With PBE0@PBE in GPAW, the minimum direct gaps were calculated for 7 crystals of three elements. The table collects the results. Before these calculations, the crystal structures had been relaxed with PBE. Unlike the other columns, the mean atomic mass was not calculated but taken from the formula.

```
crystal  structure  minimum direct gap (eV)  mean atomic mass (u)
Ba2HfO4     I4/mmm                    6.000                    74
GaAlAs2         C2                    2.248                    62
Zr3HfO8      I-42m                    6.927                    48
ZnSnO3         R-3                    3.928                    46
Sn2CO6          C2                    4.465                    38
SrMgF4      Cmc2_1                    9.686                    31
SrCaH4      Pmn2_1                    5.619                    22
```

As far as this table goes, mean atomic mass does not follow minimum direct gap in any clear way.